## Computed mean nearest-neighbour distance and minimum direct gap for crystals that contain oxygen

Here I report calculated mean nearest-neighbour distance and minimum direct gap for 9 crystals that contain oxygen. All values come from PBEsol calculations carried out in VASP 6.6.1.

| crystal | mean nearest-neighbour distance (Å) | minimum direct gap (eV) |
|---|---|---|
| Sr2PbO4 (I4/mmm) | 2.188 | 1.8 |
| LiPb2BiO6 (R3) | 2.174 | 1.2 |
| ScInO3 (R32) | 2.096 | 3.1 |
| SrCaTiSnO6 (P4mm) | 2.078 | 2.4 |
| TeO3 (Pnma) | 1.928 | 1.3 |
| Al2SiO5 (C2/c) | 1.785 | 5.8 |
| LiO (C2/m) | 1.732 | 2.8 |
| CaLiSiHO4 (P2_1) | 1.584 | 5.2 |
| Si2CO6 (C222) | 1.482 | 6.0 |

A larger mean nearest-neighbour distance mostly goes along with a smaller minimum direct gap in this set. An exception: ScInO3 has a larger mean nearest-neighbour distance than TeO3 (2.096 Å against 1.928 Å), yet its minimum direct gap of 3.1 eV is larger than the 1.3 eV of TeO3.